For 18 crystals of two elements, we calculated minimum direct gaps with optB86b-vdW in VASP 6.6.1. The results are in the table. The relaxed structures come from r2SCAN+D3(BJ). Mean atomic masses come from the formulas, not from the calculations.

```
crystal,minimum direct gap (eV),mean atomic mass (u)
InSe (P6_3mc),0.33,97
GaSe (P6_3/mmc),0.89,74
GaSe (P6_3mc),0.90,74
Te2C (R-3c),1.20,89
ZrS2 (P6_3mc),1.50,52
SnS2 (P6_3mc),1.51,61
HfS2 (CdI2 type),1.85,81
HfS2 (P6_3mc),1.88,81
PBr2 (P-1),2.00,64
Se2C (R-3c),2.25,57
SnBr4 (P2_1/c),2.45,88
SnF4 (C2/c),2.73,39
CS2 (R-3c),2.96,25
C5F4 (P2_1/c),2.99,15
AsF5 (P6_3/mmc),4.90,28
GeF4 (C2/c),5.76,30
CO2 (R-3c),6.78,15
SiF4 (C2/c),8.05,21
```

The minimum direct gap and the mean atomic mass mostly run against each other: a larger minimum direct gap usually means a lower mean atomic mass. SnBr4 and ZrS2 break the trend. With 2.45 eV, the minimum direct gap of SnBr4 is larger than the 1.50 eV of ZrS2. The mean atomic mass of SnBr4 is higher, though: 88 u against 52 u.